## Comparing distance to the site's neighbours and maximum gap near the Fermi level in point defects in crystals that contain zinc

Let me start with what is in the table: 13 point defects in crystals that contain zinc and their distance to the site's neighbours and maximum gap near the Fermi level, each value from a SIESTA 5.4.2 calculation with PBE+D3.

```
crystal    crystal structure                                            defect  mean distance to neighbours (Å)  max. gap near the Fermi level (eV)
ZnTe                wurtzite  12.5% Ga, +1% biaxial strain in the (0001) plane                             2.79                               0.496
ZnHgS2                  P3m1                                          4.17% Sb                             2.64                               0.270
Zn2CdS3                I-4m2                        In-doped, cell of 30 atoms                             2.63                               1.544
Cu2ZnSnS4                I-4                                          12.5% Cl                             2.60                               0.481
ZnCd2SeS2               Imm2                                            10% In                             2.59                               0.926
LiZnP           half-Heusler                                          12.5% Ga                             2.50                               0.995
MgZn4O5                I-4m2                                            10% Cl                             2.42                               1.228
HgZnTe2               P6_3mc                                           6.25% P                             2.37                               0.476
Zn2SeS                   R3m                                             25% P                             2.33                               1.502
MgZn3O4                I-42m                        In-doped, cell of 32 atoms                             2.14                               1.093
MgZn5O6                 P3m1                                           5.56% N                             2.02                               1.097
Zn2CdO3                 P3m1                        Ga-doped, cell of 36 atoms                             1.89                               0.212
ZnO                 wurtzite                                          6.25% Al                             1.82                               1.010
```

Knowing the maximum gap near the Fermi level of one of these crystals wouldn't let us guess its distance to the site's neighbours with any confidence. Nothing in the table has a maximum gap near the Fermi level above that of In-doped Zn2CdS3, 1.544 eV, or below that of Ga-doped Zn2CdO3, 0.212 eV. Similar maximum gap near the Fermi level doesn't mean similar distance to the site's neighbours, as LiZnP with 12.5% Ga (0.995 eV) and ZnO with 6.25% Al (1.010 eV) show with a distance to the site's neighbours of 2.50 Å and 1.82 Å respectively.